The table below lists the maximum shift of a host atom and density of states near the Fermi level of 11 boron interstitials, all calculated with PBEsol in VASP.

| crystal | crystal structure | defect | max. shift of a host atom (Å) | DOS within 0.4 eV of the Fermi level (states/eV per atom) |
|---|---|---|---|---|
| ZrB2 | P6/mmm | B interstitial, cell of 25 atoms | 0.7 | 0.2 |
| Ta2Nb3N5 | P-6m2 | B interstitial, cell of 41 atoms | 0.1 | 0.2 |
| ZrN | rock salt | B interstitial, cell of 33 atoms | 1.5 | 0.3 |
| Cu | P6_3/mmc | B interstitial, cell of 37 atoms | 0.1 | 0.3 |
| Ti3CN2 | P-3m1 | B interstitial, cell of 25 atoms | 0.5 | 0.3 |
| Sb | R-3m | B interstitial, cell of 33 atoms | 0.8 | 0.4 |
| WMo3N4 | P-6m2 | B interstitial, cell of 33 atoms | 0.2 | 0.4 |
| Ti3Al8Mo | Imm2 | B interstitial, cell of 25 atoms | 0.2 | 0.5 |
| LaPt5 | P6/mmm | B interstitial, cell of 37 atoms | 0.9 | 0.7 |
| ScSe | NiAs type | B interstitial, cell of 37 atoms | 0.2 | 0.7 |
| La4Sb3 | I-43d | B interstitial, cell of 29 atoms | 0.3 | 0.8 |

The table shows no clear relationship between the maximum shift of a host atom and the density of states near the Fermi level.